## Calculated mean nearest-neighbour distance and net spin moment per atom of single layers

We calculate the mean nearest-neighbour distance and net spin moment per atom of 8 single layers with PBE, using VASP, and collect the results in the table below.

<table>
<tr><th>crystal</th><th>mean nearest-neighbour distance (Å)</th><th>net moment per atom (μB)</th></tr>
<tr><td>ZrTiBi2Br2</td><td>2.786</td><td>0.07</td></tr>
<tr><td>VSn2Se2S4</td><td>2.497</td><td>0.11</td></tr>
<tr><td>VSbTe4</td><td>2.768</td><td>0.18</td></tr>
<tr><td>NiBi2Te2S2</td><td>2.774</td><td>0.28</td></tr>
<tr><td>V2SbPSe6</td><td>2.427</td><td>0.40</td></tr>
<tr><td>CrMoGe2Te6</td><td>2.626</td><td>0.60</td></tr>
<tr><td>MnSeS</td><td>2.379</td><td>0.96</td></tr>
<tr><td>MnPSe3</td><td>2.323</td><td>0.99</td></tr>
</table>

- Of all crystals in the table, ZrTiBi2Br2 has the largest mean nearest-neighbour distance (2.786 Å) and MnPSe3 the smallest (2.323 Å).
- As a rule, where the mean nearest-neighbour distance is larger, the net spin moment per atom is smaller.
- One departure is seen for NiBi2Te2S2, whose mean nearest-neighbour distance of 2.774 Å is larger than the 2.497 Å of VSn2Se2S4, while its net spin moment per atom of 0.28 μB is larger than the 0.11 μB of VSn2Se2S4.